This table lists the change in volume per atom and substitution energy of 12 sulfur-doped crystals that contain arsenic. All values were calculated with SevenNet-0 in SevenNet.

```
crystal      crystal structure                     defect  change in volume (%)  substitution energy (eV)
Al3AsP2                     Cm  S-doped, cell of 24 atoms                  -1.6                     -0.71
Al4GaInAs6                C222  S-doped, cell of 24 atoms                  -1.4                     -0.49
Ga2AsP                     R3m  S-doped, cell of 32 atoms                  -0.7                     -0.43
Zr2As3Se                  P4mm  S-doped, cell of 24 atoms                  -0.7                     -0.18
AlGaAsN                    R3m  S-doped, cell of 28 atoms                  -0.6                     -1.41
In3AsP2                  I-4m2  S-doped, cell of 30 atoms                  -0.5                     -0.55
In2AsP                   P-4m2  S-doped, cell of 32 atoms                  -0.4                     -0.52
GaIn5As5P                 P3m1  S-doped, cell of 36 atoms                  -0.2                     -0.38
Rb3As                 P6_3/mmc  S-doped, cell of 24 atoms                  -0.1                     -1.51
Al2B3As5                   R3m  S-doped, cell of 30 atoms                   0.2                      0.29
Ga3In3As4P2                 Pm  S-doped, cell of 24 atoms                   0.2                     -0.49
In3As2P                   P3m1  S-doped, cell of 24 atoms                   0.7                     -0.47
```

The change in volume per atom and the substitution energy do not follow each other in any clear way here. All defects are neutral, and their energies refer to atoms exchanged with the pure elements.